### On the band gaps of crystals of space group P-6m2

Collected below are the band gaps of 6 crystals of space group P-6m2, obtained from r2SCAN+D3(BJ) calculations carried out with VASP. Geometries were taken from an earlier relaxation with PBE+D3(BJ). Only the mean atomic mass is independent of the calculations. It is obtained from the formula of each crystal.

| crystal | mean atomic mass (u) | band gap (eV) |
|---|---|---|
| AlB2As3 | 45.56 | 0.00 |
| Ga6PN5 | 43.28 | 0.53 |
| Al6PN5 | 21.91 | 1.70 |
| B6PN5 | 13.82 | 0.48 |
| InB2Sb3 | 83.62 | 0.00 |
| GaAuSeS | 94.43 | 0.00 |

Replacing one element by the next member below it in the same group, as in B6PN5 0.48 eV, Al6PN5 1.70 eV, Ga6PN5 0.53 eV, does not shift the band gap the same way at every step. Broadly speaking, mean atomic mass and band gap move in opposite directions: the crystals whose mean atomic mass is higher mostly show a smaller band gap. Counter to this trend, the mean atomic mass of Ga6PN5 (43.28 u) is higher than that of B6PN5 (13.82 u), and yet the band gap of Ga6PN5 (0.53 eV) is larger than that of B6PN5 (0.48 eV).